# Results for tellurium-doped crystals: maximum gap near the Fermi level and substitution energy

The following table gives calculated values of the maximum gap near the Fermi level and substitution energy for 9 tellurium-doped crystals. All calculations were carried out with PBEsol in VASP.

| crystal | crystal structure | defect | max. gap near the Fermi level (eV) | substitution energy (eV) |
|---|---|---|---|---|
| Al2Ga2SbAs3 | Pmm2 | Te-doped, cell of 32 atoms | 0.5 | 0.253 |
| Al3Ga3Sb2P4 | Pmm2 | Te-doped, cell of 24 atoms | 0.6 | 0.387 |
| Ge3N4 | P6_3/m | Te-doped, cell of 28 atoms | 1.0 | 4.617 |
| Mg2Si2AsP3 | C2 | Te-doped, cell of 32 atoms | 1.0 | 1.251 |
| CuI | zinc blende | Te-doped, cell of 32 atoms | 1.2 | 0.692 |
| Al2Se3 | Cc | Te-doped, cell of 30 atoms | 1.4 | 0.871 |
| Cs2IBr | I4/mmm | Te-doped, −0.8% biaxial strain in the (001) plane, cell of 32 atoms | 3.0 | 3.111 |
| ZrO2 | P4_2/nmc | Te-doped, cell of 24 atoms | 3.2 | 7.980 |
| LiBr | rock salt | Te-doped, cell of 32 atoms | 3.8 | 3.467 |

The values of the maximum gap near the Fermi level spanned the range between Te-doped Al2Ga2SbAs3, with 0.5 eV, and Te-doped LiBr, with 3.8 eV. Crystals with a larger maximum gap near the Fermi level tended to have a higher substitution energy as well. An exception was found in Te-doped Al2Se3 and Te-doped Ge3N4. Although the maximum gap near the Fermi level was larger for Te-doped Al2Se3 (1.4 eV) than for Te-doped Ge3N4 (1.0 eV), the substitution energy of Te-doped Al2Se3 was lower: 0.871 eV against 4.617 eV. Splitting the table into the 3 crystals that contain aluminium and the rest gave mean values of the maximum gap near the Fermi level of 0.8 eV and 2.2 eV, respectively.

Only neutral defects were considered, with energies defined for exchange of atoms with the pure elements.